Calculated density, band gap and volume per atom for crystals that contain lutetium

Calculations with rSCAN in GPAW gave density, band gap and volume per atom for 9 crystals that contain lutetium, as tabulated below.

| crystal | structure | density (g/cm³) | band gap (eV) | volume per atom (Å³) |
|---|---|---|---|---|
| LuYF6 | Fm-3m | 3.93 | 6.96 | 19.94 |
| LuF3 | ReO3 type | 4.95 | 6.66 | 19.46 |
| LuYN2 | P-3m1 | 8.71 | 0.38 | 13.91 |
| LuS | rock salt | 8.93 | 0.00 | 19.26 |
| LuIn3 | Cu3Au type | 9.13 | 0.00 | 23.63 |
| LuHgSn | half-Heusler | 10.25 | 0.00 | 26.68 |
| LuBi | rock salt | 10.69 | 0.00 | 29.82 |
| LuNiBi | half-Heusler | 11.48 | 0.20 | 21.34 |
| LuTl3 | Cu3Au type | 12.71 | 0.00 | 25.74 |

The largest volume per atom in the table belongs to LuBi at 29.82 Å³, the smallest to LuYN2 at 13.91 Å³. Volume per atom generally follows density: crystals whose density is higher mostly have a larger volume per atom. An exception: LuYN2 has a density of 8.71 g/cm³ against 3.93 g/cm³ for LuYF6, so the higher value, but a volume per atom of 13.91 Å³ against 19.94 Å³, which is smaller. Mean atomic mass divided by volume per atom gives the density. The units u and Å³ require a factor of 1.6605 for g/cm³.